### Computed defect formation energy and density of states near the Fermi level for a set of point defects in crystals that contain tin

Each row of the table is one of 9 point defects in crystals that contain tin, with its defect formation energy and density of states near the Fermi level as obtained from PBE+D3(BJ) calculations in GPAW 26.7.0.

\begin{tabular}{lrrrr}
\hline
crystal & crystal structure & defect & defect formation energy (eV) & DOS within 0.4 eV of the Fermi level (states/eV per atom) \\
\hline
Sn2TeSe2S & P3m1 & Te-on-Se antisite (site 2 of 2), cell of 24 atoms & 0.47 & 0.274 \\
GeSn3Se8 & C2/m & Sn vacancy (site 1 of 2), cell of 23 atoms & 3.01 & 0.259 \\
Mo3SnS8 & P-6m2 & Sn-on-S antisite (site 3 of 4), cell of 36 atoms & 2.84 & 0.251 \\
Ti2TaSnSe8 & P2/m & Li interstitial, cell of 25 atoms & -1.84 & 0.381 \\
Pt2SnSe6 & P-3m1 & Se-on-Sn antisite, cell of 36 atoms & 1.48 & 0.203 \\
TiSn3S8 & Pm & S vacancy (site 6 of 8), cell of 23 atoms & 1.40 & 0.138 \\
TiTaSnS6 & P3m1 & Ti interstitial, cell of 37 atoms & -1.89 & 0.454 \\
TaSnSe4 & P-3m1 & Cu interstitial, cell of 25 atoms & 0.49 & 0.375 \\
PtSnSe4 & P-3m1 & Sn interstitial, cell of 25 atoms & 1.09 & 0.343 \\
\hline
\end{tabular}

In this table, a higher defect formation energy mostly goes along with a lower density of states near the Fermi level. One exception is the Sn vacancy in GeSn3Se8 compared with the S vacancy in TiSn3S8: its defect formation energy is higher, 3.01 eV against 1.40 eV, but its density of states near the Fermi level of 0.259 states/eV per atom is higher than the 0.138 states/eV per atom of the S vacancy in TiSn3S8. If only the 3 crystals that contain tantalum are considered, the mean density of states near the Fermi level is 0.403 states/eV per atom. The remaining crystals give a mean of 0.245 states/eV per atom. The highest density of states near the Fermi level in the table belongs to the Ti interstitial in TiTaSnS6 (0.454 states/eV per atom), and the lowest to the S vacancy in TiSn3S8 (0.138 states/eV per atom). All defects considered here are neutral. Their energies refer to atoms exchanged with the pure elements.